# Phosphorus-doped crystals: maximum gap near the Fermi level and distance to the site's neighbours

Using VASP and r2SCAN, the maximum gap near the Fermi level and distance to the site's neighbours were calculated for 12 phosphorus-doped crystals, as listed in the table below.

| crystal | crystal structure | defect | max. gap near the Fermi level (eV) | mean distance to neighbours (Å) |
|---|---|---|---|---|
| Si11Ge | Pmm2 | P-doped, cell of 24 atoms | 0.545 | 2.34 |
| ZnCd3Te3Se | R3m | P-doped, cell of 32 atoms | 1.001 | 2.40 |
| Si3Ge4Sn3 | Cm | P-doped, cell of 30 atoms | 0.261 | 2.56 |
| Al2GaSb3 | P3m1 | P-doped, cell of 24 atoms | 0.521 | 2.46 |
| AlCuO2 | P6_3/mmc | P-doped, cell of 32 atoms | 1.424 | 2.22 |
| BiSb3Te2Se4 | – | P-doped, sheet, cell of 20 atoms | 0.927 | 3.08 |
| Si | P6_3/mmc | P-doped, cell of 36 atoms | 0.457 | 2.34 |
| AlGa5N6 | R3 | P-doped, cell of 48 atoms | 2.393 | 2.21 |
| Li2O | antifluorite | P-doped, cell of 48 atoms | 3.685 | 2.27 |
| SiGeSn2O8 | Immm | P-doped, cell of 24 atoms | 0.770 | 2.30 |
| NiN2O6 | Pa-3 | P-doped, cell of 36 atoms | 2.841 | 1.47 |
| CoSbS | P2_13 | P-doped, cell of 24 atoms | 0.531 | 2.36 |

The maximum gap near the Fermi level ranges from 0.261 eV for P-doped Si3Ge4Sn3 up to 3.685 eV for P-doped Li2O. In general, where the distance to the site's neighbours is larger, the maximum gap near the Fermi level is smaller, with some exceptions. P-doped BiSb3Te2Se4 does not fit this tendency. Its distance to the site's neighbours is larger than that of P-doped Si (3.08 Å against 2.34 Å), yet its maximum gap near the Fermi level is larger (0.927 eV against 0.457 eV). P-doped ZnCd3Te3Se and P-doped Si11Ge are a further exception. P-doped ZnCd3Te3Se has the larger distance to the site's neighbours (2.40 Å against 2.34 Å), yet its maximum gap near the Fermi level is larger (1.001 eV against 0.545 eV).